## Project table of point defects in crystals that contain tellurium with distance to the site's neighbours and maximum gap near the Fermi level

This table holds the distance to the site's neighbours and maximum gap near the Fermi level for 16 point defects in crystals that contain tellurium. None of it is measured: the numbers were computed with r2SCAN, using VASP 6.6.1.

| crystal | crystal structure | defect | mean distance to neighbours (Å) | max. gap near the Fermi level (eV) |
|---|---|---|---|---|
| Zn2TeSe | P3m1 | 25% Al | 2.580 | 0.811 |
| HgCdTe2 | P3m1 | Zn-doped, cell of 36 atoms | 2.680 | 0.278 |
| Na2Ag2TeSe | P4mm | Br-doped, cell of 24 atoms | 3.341 | 0.792 |
| ZnTe | zinc blende | 12.5% Ga | 2.755 | 0.749 |
| Pb2TeS | R-3m | 25% As | 3.067 | 0.503 |
| Mg2ZnCdTe4 | Cm | 25% In | 2.953 | 0.943 |
| HgZnTe2 | R3m | Sb-doped, cell of 28 atoms | 2.999 | 0.486 |
| Cd2TeSe | Pmn2_1 | 25% I | 3.085 | 0.925 |
| ZnCdTe2 | R3m | 14.3% Al | 2.652 | 1.302 |
| MgTe | wurtzite | Ca-doped, cell of 36 atoms | 3.023 | 3.132 |
| Bi2Te3 | – | 7.14% Zn, sheet | 3.341 | 1.304 |
| BiSb3Te5Se | – | Mg-doped, sheet, cell of 20 atoms | 2.994 | 0.944 |
| SiTe2 | – | Sn-doped, sheet, cell of 24 atoms | 2.767 | 1.533 |
| HgTe | zinc blende | 6.25% Sb | 2.999 | 0.285 |
| CdTe | zinc blende | In-doped, cell of 32 atoms | 2.956 | 0.954 |
| InTlTe2 | I4/mcm | 25% Pb | 3.015 | 0.450 |

As far as this table goes, the distance to the site's neighbours and the maximum gap near the Fermi level are not related in any obvious way. For Ca-doped MgTe the distance to the site's neighbours is 3.023 Å and the maximum gap near the Fermi level is 3.132 eV. For Mg-doped BiSb3Te5Se the distance to the site's neighbours is almost the same, 2.994 Å, but the maximum gap near the Fermi level is 0.944 eV.